### Point defects in crystals that contain vanadium compared by density of states near the Fermi level and maximum atomic spin moment

This table gives the density of states near the Fermi level and maximum atomic spin moment of 7 point defects in crystals that contain vanadium. The figures were calculated, using PBE+D3(BJ) within GPAW 26.7.0.

| crystal | crystal structure | defect | DOS within 0.4 eV of the Fermi level (states/eV per atom) | max. spin moment of an atom (μB) |
|---|---|---|---|---|
| VWSe2S2 | P-6m2 | Br-doped, cell of 24 atoms | 0.359 | 0.690 |
| VMoTeS3 | P3m1 | Te-on-S antisite (site 3 of 3), cell of 24 atoms | 0.385 | 0.709 |
| TiVS4 | P-3m1 | Al-doped, −2.4% biaxial strain in the (0001) plane, cell of 24 atoms | 0.395 | 0.195 |
| VMoS4 | P-6m2 | 6.25% As | 0.437 | 0.685 |
| VMoSeS3 | P3m1 | P-doped, cell of 24 atoms | 0.463 | 0.682 |
| VMoTe2S2 | P3m1 | Te-on-Mo antisite, cell of 24 atoms | 0.492 | 0.622 |
| NbVS4 | P-6m2 | S vacancy (next to 3 V), cell of 23 atoms | 0.603 | 0.000 |

For the maximum atomic spin moment, the extremes are the Te-on-S antisite in VMoTeS3 (0.709 μB) and the S vacancy in NbVS4 (0.000 μB), the former being the largest and the latter the smallest. There is a tendency, rather than a strict rule, for a larger maximum atomic spin moment to accompany a lower density of states near the Fermi level. Compare P-doped VMoSeS3 with Al-doped TiVS4. The maximum atomic spin moment is 0.682 μB for P-doped VMoSeS3 and 0.195 μB for Al-doped TiVS4, so P-doped VMoSeS3 has the larger maximum atomic spin moment, but its density of states near the Fermi level is higher: 0.463 states/eV per atom against 0.395 states/eV per atom. The mean maximum atomic spin moment is 0.674 μB among the 4 crystals that contain molybdenum and 0.295 μB among those that do not. Although Br-doped VWSe2S2 and P-doped VMoSeS3 are almost matched in maximum atomic spin moment (0.690 μB versus 0.682 μB), they are well apart in density of states near the Fermi level (0.359 states/eV per atom versus 0.463 states/eV per atom).